The distance to the site's neighbours and change in volume per atom of 19 point defects in crystals that contain indium are shown below. They were computed with the unnamed plane-wave code at the PBEsol level.

```
crystal      crystal structure                                           defect  mean distance to neighbours (Å)  change in volume (%)
ScZnInO4                   R3m                       Al-doped, cell of 28 atoms                             2.02                  −2.9
Ti3In                 P6_3/mmc                       Zn-doped, cell of 24 atoms                             2.85                  −1.6
GaInP2                  Pmn2_1                       Fe-doped, cell of 32 atoms                             2.27                  −0.9
InTe                    I4/mcm  6.25% Se, +1% biaxial strain in the (001) plane                             2.63                  −0.6
Sc5InSbN5                 P3m1                       Zn-doped, cell of 36 atoms                             2.07                  −0.3
GaInTe2                     Pm                                         8.33% Cd                             2.99                  −0.3
GaInSb2                     P1                       Se-doped, cell of 36 atoms                             2.70                  −0.2
AlIn2BN4                   I-4                       Cd-doped, cell of 40 atoms                             2.25                   0.0
AlGa2In3N6                  Cm                       Cd-doped, cell of 36 atoms                             2.17                   0.1
Al3InO6                     R3                       Si-doped, cell of 40 atoms                             1.82                   0.3
ScGaIn2O6                   R3                       Hg-doped, cell of 40 atoms                             2.31                   0.7
In6As5P                   P3m1                       Se-doped, cell of 48 atoms                             2.74                   0.7
Ga2In2Sb3As                 Cm                       Cd-doped, cell of 32 atoms                             2.75                   0.8
ScIn3S6                     R3                       Se-doped, cell of 30 atoms                             2.70                   0.8
InGaZnO4                   R3m                       Ge-doped, cell of 28 atoms                             1.88                   1.2
Sc2GaInN4                 R-3m                       Sn-doped, cell of 32 atoms                             2.21                   1.6
GaIn4P5                    R3m                       Pb-doped, cell of 30 atoms                             2.67                   1.6
AlGa6InN8                   Pm                                          12.5% C                             1.99                   1.8
Al5In2Sb6As                 Cm                       Pb-doped, cell of 28 atoms                             2.93                   2.7
```

Of the crystals in the table, Pb-doped Al5In2Sb6As has the largest change in volume per atom, at 2.7 %. Al-doped ScZnInO4 has the smallest, at −2.9 %. Knowing the distance to the site's neighbours of a crystal in this table says little about its change in volume per atom. With a distance to the site's neighbours of 2.02 Å, Al-doped ScZnInO4 is close to AlGa6InN8 with 12.5% C at 1.99 Å. Yet the change in volume per atom of Al-doped ScZnInO4 is −2.9 %, against 1.8 % for AlGa6InN8 with 12.5% C.